# Results for crystals of four elements: minimum direct gap and formation energy

For 13 crystals of four elements, the minimum direct gap and formation energy were calculated with r2SCAN using GPAW 26.7.0, and the results are collected in the table below. The mean atomic mass is determined by the formula and does not depend on the calculations.

<table>
<tr><th>crystal</th><th>structure</th><th>minimum direct gap (eV)</th><th>mean atomic mass (u)</th><th>formation energy (eV/atom)</th></tr>
<tr><td>NaAs3H2O9</td><td>P-1</td><td>3.64</td><td>26</td><td>-1.31</td></tr>
<tr><td>KAlMo2O8</td><td>P-3m1</td><td>4.25</td><td>32</td><td>-2.45</td></tr>
<tr><td>HfSi2GeO8</td><td>Immm</td><td>3.25</td><td>36</td><td>-2.64</td></tr>
<tr><td>KLaTiO4</td><td>P4/nmm</td><td>3.02</td><td>41</td><td>-3.25</td></tr>
<tr><td>Sr2TiSnO6</td><td>Pmm2</td><td>3.17</td><td>44</td><td>-2.94</td></tr>
<tr><td>Al2In4SbP5</td><td>Cm</td><td>0.52</td><td>66</td><td>-0.40</td></tr>
<tr><td>Al2GaSbAs2</td><td>I-4m2</td><td>1.42</td><td>66</td><td>-0.42</td></tr>
<tr><td>MgCdHgS3</td><td>P3m1</td><td>1.20</td><td>72</td><td>-0.91</td></tr>
<tr><td>AlInAg2Te4</td><td>I-4</td><td>1.05</td><td>108</td><td>-0.41</td></tr>
<tr><td>Bi4TeSeO4</td><td>Cmmm</td><td>1.31</td><td>111</td><td>-0.98</td></tr>
<tr><td>ZnCd6Te6Se</td><td>Cm</td><td>1.10</td><td>113</td><td>-0.59</td></tr>
<tr><td>Zn2Cd3HgTe6</td><td>Cm</td><td>0.86</td><td>120</td><td>-0.49</td></tr>
<tr><td>Pb4TeSeS2</td><td>I-4m2</td><td>0.38</td><td>137</td><td>-0.59</td></tr>
</table>

On the whole, the minimum direct gap is smaller where the mean atomic mass is higher. The trend does not hold everywhere. Compare Bi4TeSeO4 and Al2In4SbP5, with a mean atomic mass of 111 u and 66 u respectively. Although Bi4TeSeO4 has the higher mean atomic mass, its minimum direct gap of 1.31 eV is larger than the 0.52 eV found for Al2In4SbP5.